Table of Poisson's ratio, band gap and shear modulus for crystals of three elements

The table below holds the Poisson's ratio, band gap and shear modulus of 13 crystals of three elements. All values were calculated with GFN1-xTB in tblite 0.8.0.

```
crystal           Poisson's ratio  band gap (eV)  shear modulus (GPa)
AlB5P6 (P-6m2)             0.3325          0.000                 23.3
Si2SnN4 (Imma)             0.2025          1.240                159.5
B6PN5 (R3)                 0.1655          6.181                273.3
Si5CN8 (I-4)               0.2958          2.914                113.8
Si21Ge2Sn (Cmm2)           0.3180          0.178                 32.0
Cu3AgCl4 (P-43m)           0.4141          1.728                 10.1
NbSi5C6 (P3m1)             0.2683          0.000                 99.7
TiMoS4 (Pm)                0.3366          0.000                 18.3
B6PN5 (P31m)               0.1618          5.415                279.9
HfW3Se8 (P1)               0.2600          0.000                 24.0
CuAg3Br4 (P-43m)           0.4246          2.261                  6.5
Ag4BrCl3 (P-43m)           0.4353          2.642                  5.4
Si3GeC4 (P-43m)            0.2257          2.224                130.3
```

Of the crystals listed, B6PN5 (P31m) has the highest shear modulus, at 279.9 GPa, and Ag4BrCl3 the lowest shear modulus, at 5.4 GPa. Where the Poisson's ratio is higher, the shear modulus is mostly lower. The tendency does not hold for Si5CN8 and HfW3Se8: the Poisson's ratio of Si5CN8 is higher (0.2958 against 0.2600), but its shear modulus, 113.8 GPa, is higher than that of HfW3Se8, 24.0 GPa. The 4 crystals that contain nitrogen have a mean shear modulus of 206.6 GPa, the others one of 38.8 GPa.